# Computed ionisation energy and minimum direct gap of films with (001) faces

Here we look at 14 films with (001) faces. For each one the table gives ionisation energy and minimum direct gap, calculated with PBEsol using GPAW 26.7.0.

| crystal | crystal structure | film | ionisation energy (eV) | minimum direct gap (eV) |
|---|---|---|---|---|
| SiGeO4(001) | C2 | 19.0 Å | 8.3 | 2.832 |
| Na3Li2Cl5(001) | – | 14 Å, Li at the surface | 7.2 | 5.004 |
| Na2SO4(001) | Fddd | 6.2 Å | 7.0 | 4.825 |
| HfTiO4(001) | C2/m | 14.5 Å | 6.9 | 3.282 |
| Ti5S2O8(001) | – | 12 Å, S at the surface | 6.9 | 0.906 |
| LiBr(001) | rock salt | 13.8 Å | 6.6 | 4.932 |
| SrPbF4(001) | – | 8 Å, Sr at the surface | 6.2 | 4.626 |
| MgZn2O3(001) | Immm | 18.0 Å | 5.8 | 0.963 |
| MgZnS2(001) | – | 10 Å, Zn at the surface | 5.7 | 1.593 |
| TaInSe2S2(001) | P2_1/c | 6.3 Å | 5.7 | 1.000 |
| TiCu4S4(001) | I-42m | 20.9 Å | 5.6 | 1.449 |
| Ge(001) | diamond | 5.7 Å, H-capped | 5.1 | 1.833 |
| RuSe2(001) | Pa-3 | 11.9 Å | 5.0 | 0.461 |
| ScInN2(001) | I4_1/amd | 9.1 Å | 3.9 | 0.846 |

SiGeO4(001) has the highest ionisation energy in the table, 8.3 eV. At the other end, ScInN2(001) has the lowest ionisation energy, 3.9 eV. Compare the columns for minimum direct gap and ionisation energy. Where the minimum direct gap is larger, the ionisation energy is mostly higher too. Ge(001) and Ti5S2O8(001) go against this tendency. Ge(001) has the larger minimum direct gap of the two (1.833 eV and 0.906 eV), but its ionisation energy of 5.1 eV is lower than that of Ti5S2O8(001), which is 6.9 eV.